Calculated mean nearest-neighbour distance and work function of single layers

The table below lists the mean nearest-neighbour distance and work function of 14 single layers, all calculated with PBE in VASP.

| crystal | mean nearest-neighbour distance (Å) | work function (eV) |
|---|---|---|
| TaNbMo2S8 | 2.43 | 5.96 |
| Hf3GeSe6S2 | 2.60 | 5.94 |
| Hf2VS6 | 2.46 | 5.93 |
| NbWMoS6 | 2.42 | 5.83 |
| TaNbSe2S2 | 2.51 | 5.72 |
| TaSn2Se5S | 2.59 | 5.63 |
| SiSnSe4 | 2.55 | 5.60 |
| ZrTiWS6 | 2.45 | 5.49 |
| ZrTiTaS6 | 2.47 | 5.41 |
| ZrHfTiSe6 | 2.62 | 5.26 |
| Se3Br | 2.34 | 5.25 |
| CrTe2 | 2.70 | 5.15 |
| Si | 2.25 | 4.59 |
| VGe2As | 2.50 | 4.42 |

The largest mean nearest-neighbour distance in the table is that of CrTe2, at 2.70 Å. At the other end stands Si, with 2.25 Å. In this table, the mean nearest-neighbour distance and the work function show no clear relation. An almost equal mean nearest-neighbour distance does not guarantee a similar work function. TaNbSe2S2 and VGe2As have mean nearest-neighbour distances of 2.51 Å and 2.50 Å, yet work functions of 5.72 eV and 4.42 eV.